Films that contain titanium: work function and density of states near the Fermi level

We calculated the work function and density of states near the Fermi level of 9 films that contain titanium with LDA, using SIESTA. The values are collected below. The crystal structures were relaxed beforehand with r2SCAN.

| crystal | crystal structure | film | work function (eV) | DOS within 0.2 eV of the Fermi level (states/eV per atom) |
|---|---|---|---|---|
| TiTaSi4(010) | Amm2 | 7.1 Å | 4.676 | 0.47 |
| TiAlRu2(110) | P4/mmm | 6.4 Å | 4.626 | 0.88 |
| Ti2TaW3(11-20) | P3m1 | 6.7 Å | 4.539 | 1.29 |
| TiGa3(111) | Cu3Au type | 11.4 Å | 4.351 | 0.33 |
| Ti3Pb(0001) | P6_3/mmc | 4.7 Å | 4.009 | 1.98 |
| HfTiN2(100) | C2/m | 4.6 Å | 3.703 | 0.71 |
| Ti2AlO5(001) | Cmcm | 19.3 Å | 3.265 | 0.53 |
| TiNbN2(001) | I4_1/amd | 4.3 Å | 3.137 | 0.66 |
| Ti6NO(10-11) | P-31c | 8.0 Å | 2.780 | 1.05 |

The work function varies without a clear pattern when the crystals are ordered by density of states near the Fermi level. Ti3Pb(0001) has the highest density of states near the Fermi level, at 1.98 states/eV per atom. TiGa3(111) has the lowest, at 0.33 states/eV per atom.